**Maximum atomic spin moment and degree of spin polarisation near the Fermi level for a set of crystals of space group I4/mmm**

The following values of the maximum atomic spin moment and degree of spin polarisation near the Fermi level refer to 8 crystals of space group I4/mmm and were obtained from WC calculations performed with FLEUR. The structural parameters on which these values rest were obtained in an earlier relaxation with PBE.

| crystal | max. spin moment of an atom (μB) | degree of spin polarisation (%) |
|---|---|---|
| Ce2TeO2 | 0.9 | 99.8 |
| TiAl2Rh | 0.9 | 78.8 |
| TiAl2Ir | 1.0 | 78.6 |
| Sr2CrO4 | 1.7 | 95.8 |
| Ni2Pt | 0.7 | 68.9 |
| MnNi2Pd | 3.5 | 32.6 |
| TiAl2Co | 0.7 | 67.6 |
| Mn2Ni | 1.1 | 15.8 |

- Of all entries, the degree of spin polarisation near the Fermi level is highest for Ce2TeO2 and lowest for Mn2Ni, the values being 99.8 % and 15.8 % respectively.
- Comparing the degree of spin polarisation near the Fermi level with the maximum atomic spin moment across the table reveals no evident trend.
- Separating the 3 crystals that contain nickel from the others gives mean degree of spin polarisation near the Fermi level values of 39.1 % and 84.1 % respectively.